The table lists the mean nearest-neighbour distance and surface energy of 8 films that contain gold. All values were calculated with PET-OMAD-S in UPET 0.3.1.

```
crystal	crystal structure	film	mean nearest-neighbour distance (Å)	surface energy (J/m²)
Ca2Au2Pb(100)	P4/mbm	7.9 Å	2.943	0.8
AuSn4(010)	Ccce	5.9 Å	2.819	0.4
AlAu2(001)	I4/mmm	17.4 Å	2.712	1.4
LiAuSn2(10-10)	P-3m1	3.7 Å	2.690	0.6
Zr4AuP(101)	P4/mcc	4.1 Å	2.649	1.6
CuAu(110)	P4/mmm	8.2 Å	2.639	1.4
InAuSe2(11-20)	R3m	4.3 Å	2.501	0.1
Li3AuS2(010)	Ibam	5.6 Å	2.366	0.6
```

At the top of the range in surface energy stands Zr4AuP(101), with 1.6 J/m². At the bottom stands InAuSe2(11-20), with 0.1 J/m². Between surface energy and mean nearest-neighbour distance, no clear connection appears in this table.